Longitudinal speed of sound, Young's modulus and elastic constant C12 across crystals of two elements

Here are longitudinal speed of sound, Young's modulus and elastic constant C12 for 9 crystals of two elements. None of these are measured. They were calculated with PET-MAD-S 1.6 in UPET 0.3.1.

| crystal | structure | longitudinal speed of sound (km/s) | Young's modulus (GPa) | C12 (GPa) |
|---|---|---|---|---|
| MgTe | wurtzite | 3.765 | 35.7 | 27.36 |
| GaP | Pa-3 | 5.947 | 143.3 | 38.67 |
| PtBi2 | I4/mmm | 1.942 | 15.0 | 51.81 |
| TaC | rock salt | 5.544 | 357.1 | 73.62 |
| Ta3Nb2 | I4/mmm | 3.422 | 70.7 | 107.88 |
| Cu2Ir | CdI2 type | 4.630 | 223.9 | 134.05 |
| AlN | rock salt | 10.992 | 468.8 | 150.73 |
| VN | rock salt | 8.283 | 288.9 | 151.21 |
| NbRh3 | Cu3Au type | 6.023 | 339.9 | 174.15 |

The elastic constant C12 ranges from 27.36 GPa for MgTe to 174.15 GPa for NbRh3. Sort the crystals by Young's modulus. The elastic constant C12 then mostly rises along the list. So a higher Young's modulus tends to go with a higher elastic constant C12. The tendency does not hold for TaC and Cu2Ir. The Young's modulus is 357.1 GPa for TaC and 223.9 GPa for Cu2Ir. The elastic constant C12 is 73.62 GPa for TaC and 134.05 GPa for Cu2Ir, so lower for TaC.